C-axis phonon-limited resistivity at 300 K and elastic constant C11 of crystals that contain carbon, computed values

The table below lists the c-axis phonon-limited resistivity at 300 K and elastic constant C11 of 9 crystals that contain carbon, all calculated with r2SCAN in the unnamed code.

```
crystal  structure  c-axis phonon-limited resistivity at 300 K (μΩ cm)  C11 (GPa)
HfTiC2      P4/mmm                                               17.49        498
TaVC2        P-3m1                                               19.71        523
Nb2C     CdI2 type                                               20.43        426
HfTiCO      P4/mmm                                               30.18        462
Y2C           R-3m                                              161.04        151
Mo2GeC       P-6m2                                               15.12        401
MoC        WC type                                               10.13        650
Nb2SiC       P-6m2                                              119.86        273
HfTiCN        P3m1                                               23.84        498
```

In general, a higher c-axis phonon-limited resistivity at 300 K goes along with a lower elastic constant C11 in this set. HfTiCN and Mo2GeC go against this: HfTiCN has the higher c-axis phonon-limited resistivity at 300 K of the two (23.84 μΩ cm against 15.12 μΩ cm), yet its elastic constant C11 is higher (498 GPa against 401 GPa). At one end of the range stands MoC, whose elastic constant C11 of 650 GPa is the highest in the table, and at the other end Y2C, with 151 GPa.